## Crystals of space group R3m and their mean nearest-neighbour distance and density

The table that follows gathers 8 crystals of space group R3m together with their mean nearest-neighbour distance and density. The values are not measured but calculated, with CHGNet 0.3.0 as implemented in the chgnet package. The mean atomic mass in the table is not a result of the calculations. It follows directly from the chemical formula.

| crystal | mean nearest-neighbour distance (Å) | density (g/cm³) | mean atomic mass (u) |
|---|---|---|---|
| Zn2Cd2HgS5 | 2.44 | 4.989 | 72 |
| ZnTe | 2.68 | 5.401 | 96 |
| ZnCdO2 | 2.05 | 5.940 | 52 |
| AlIn3N4 | 2.07 | 6.053 | 53 |
| Zn2Cd3Hg2Te7 | 2.80 | 6.066 | 126 |
| HfVCN | 2.15 | 10.115 | 64 |
| HfNbCN | 2.23 | 10.594 | 74 |
| HfTaCN | 2.23 | 13.875 | 96 |

On the whole, crystals with a larger mean nearest-neighbour distance also have a higher mean atomic mass, although the rule is not without exceptions. Consider Zn2Cd2HgS5 and HfTaCN. The mean nearest-neighbour distance is 2.44 Å for Zn2Cd2HgS5 and 2.23 Å for HfTaCN, so Zn2Cd2HgS5 has the larger mean nearest-neighbour distance. Its mean atomic mass, however, is lower: 72 u, as against 96 u. The mean nearest-neighbour distance ranges from 2.05 Å for ZnCdO2 to 2.80 Å for Zn2Cd3Hg2Te7.